### Calculated change in volume per atom and distance to the site's neighbours, point defects in crystals that contain tin

Below are 10 point defects in crystals that contain tin with their change in volume per atom and distance to the site's neighbours. All values are calculated: PBE+D3(BJ), run in GPAW 26.7.0.

| crystal | crystal structure | defect | change in volume (%) | mean distance to neighbours (Å) |
|---|---|---|---|---|
| HfSnSe2S2 | P3m1 | Zr-doped, cell of 24 atoms | 0.2 | 2.645 |
| PtSn2Se5S | Cm | 20% As | -5.8 | 2.656 |
| Pt2SnSe6 | P-3m1 | Br-doped, cell of 36 atoms | 1.6 | 2.896 |
| PtSnSe4 | P-3m1 | 25% P | -5.6 | 2.403 |
| Hf2Sn3Se3S7 | P3m1 | 14.3% P | -1.5 | 2.615 |
| TiSnS4 | C2/m | 25% Ga | -0.8 | 2.481 |
| TaSnSe4 | P-3m1 | 16.7% Nb | -0.2 | 2.635 |
| TiSn3SeS7 | P3m1 | Bi-doped, cell of 36 atoms | 0.8 | 2.709 |
| Sn3Se5S | P3m1 | Bi-doped, cell of 36 atoms | 0.5 | 2.833 |
| SnO | P4/nmm | 25% N, +1.2% biaxial strain in the (001) plane | -1.4 | 2.184 |

Where the change in volume per atom is larger, the distance to the site's neighbours is mostly larger as well. TiSnS4 with 25% Ga and PtSn2Se5S with 20% As go against this. TiSnS4 with 25% Ga has the larger change in volume per atom (-0.8 % against -5.8 %), yet its distance to the site's neighbours is smaller: 2.481 Å against 2.656 Å. Br-doped Pt2SnSe6 has the largest distance to the site's neighbours in the table, 2.896 Å. SnO with 25% N has the smallest, 2.184 Å.